Results for crystals that contain gold: shear modulus, elastic constant C12 and elastic constant C11

The table lists shear modulus, elastic constant C12 and elastic constant C11 for 10 crystals that contain gold, calculated with MACE-MPA-0 in MACE 0.3.16.

```
crystal	structure	shear modulus (GPa)	C12 (GPa)	C11 (GPa)
Na5AuSb2	R-3m	7.9	20	40.9
Cs2AuAsI6	P4/mmm	8.4	14	50.3
KNaAu2	P4/mmm	9.8	17	22.1
Al2Au3Pd3	R-3m	12.3	140	172.6
Ga4In2Au3	P-3m1	13.4	52	81.9
Au3Pd3Sn2	P-6m2	18.6	104	144.5
Sr4Au3PtAs4	P6_3/mmc	33.2	55	132.7
YAuSn	half-Heusler	37.2	63	126.5
LuAuSn	half-Heusler	41.0	72	141.3
Mn6InAuC2	P4/mmm	78.1	82	236.4
```

- The highest shear modulus in the table belongs to Mn6InAuC2 (78.1 GPa), the lowest to Na5AuSb2 (7.9 GPa).
- There is a general tendency for a higher shear modulus to go with a higher elastic constant C11.
- The comparison of YAuSn with Al2Au3Pd3 runs against the tendency: the shear modulus of YAuSn is higher (37.2 GPa against 12.3 GPa), whereas its elastic constant C11 is lower (126.5 GPa against 172.6 GPa).